# Band gaps of crystals of space group P2/m that contain tin: calculated values

In the table that follows, 10 crystals of space group P2/m that contain tin are listed together with their band gaps. These values were not measured but calculated, with SCAN in VASP 6.6.1. The crystal structures had been relaxed beforehand with r2SCAN. The mean atomic mass was derived from the formula of each crystal rather than from the calculations.

```
crystal     mean atomic mass (u)  band gap (eV)
Si3SnO8                       28           3.83
Mg4HfSnO8                     37           4.24
HfZn4SnO8                     49           2.19
Si3Sn                         51           0.38
HfGe4SnO8                     51           1.83
BaSrHfSnO6                    62           4.08
HfCd4SnO8                     62           1.42
SiGeSn2                       85           0.00
InAu2PdSn4                   136           0.00
Pt3SnTe8                     144           0.00
```

Splitting the table into the 6 crystals that contain oxygen and the rest gave mean values of the band gap of 2.93 eV and 0.10 eV, respectively. Crystals with a larger band gap tended to have a lower mean atomic mass. One exception was BaSrHfSnO6: its band gap was larger than that of HfZn4SnO8 (4.08 eV against 2.19 eV), yet its mean atomic mass, 62 u, was higher than the 49 u of HfZn4SnO8.